For 8 crystals with the rock-salt structure, the table gives the band gaps calculated with GLLB-SC in GPAW. The crystal structures had been relaxed with PBE before these calculations. The column for mean atomic mass is derived from the formula alone.

```
crystal	band gap (eV)	mean atomic mass (u)
KF	12.273	29.0
NaCl	9.411	29.2
NaH	7.931	12.0
SrO	6.998	51.8
LiH	6.360	4.0
SrS	5.035	59.8
SrSe	4.506	83.3
SrTe	3.563	107.6
```

Band gap and mean atomic mass tend to move in opposite directions here: a higher mean atomic mass mostly comes with a smaller band gap. Not every pair follows this. For NaCl, the mean atomic mass is higher than for LiH (29.2 u against 4.0 u), but the band gap is larger (9.411 eV against 6.360 eV). The largest band gap in the table belongs to KF (12.273 eV), the smallest to SrTe (3.563 eV).